**Results: work function and density of states near the Fermi level of films that contain cobalt**

Listed below are 12 films that contain cobalt and their work function and density of states near the Fermi level, each computed in Quantum ESPRESSO 7.5 with LDA. The crystal structures used here had previously been relaxed with PBEsol.

```
crystal         crystal structure                     film  work function (eV)  DOS within 0.2 eV of the Fermi level (states/eV per atom)
CaCo2SbAs(101)                  –   7 Å, Sb at the surface                4.64                                                      0.751
Co3BP2(100)                     –    8 Å, B at the surface                5.42                                                      0.627
CoNi2(0001)             CdI2 type                   12.0 Å                5.30                                                      1.313
TiAlCoNi(110)                P4mm                    8.3 Å                4.60                                                      0.742
Co2Ni(0001)             CdI2 type                   12.0 Å                5.52                                                      1.187
CoPtSiGe(100)                P2_1                    8.9 Å                4.87                                                      0.301
BaCo2Ge2(100)              I4/mmm                    9.9 Å                3.98                                                      0.788
CoP(100)                        –    8 Å, P at the surface                5.33                                                      0.673
HfCoNiSi2(100)              I-4m2                    7.4 Å                4.69                                                      0.744
CoNiSi2(100)                 P2_1                   13.2 Å                5.19                                                      0.336
CoNi3Si4(001)                   –  11 Å, Co at the surface                4.74                                                      0.359
FeCo(110)               CsCl type                    9.9 Å                5.21                                                      0.710
```

The smallest work function was calculated for BaCo2Ge2(100), 3.98 eV, whereas Co2Ni(0001) reaches the largest work function in the set, 5.52 eV. For the crystals listed here, the density of states near the Fermi level and the work function appear to be unrelated.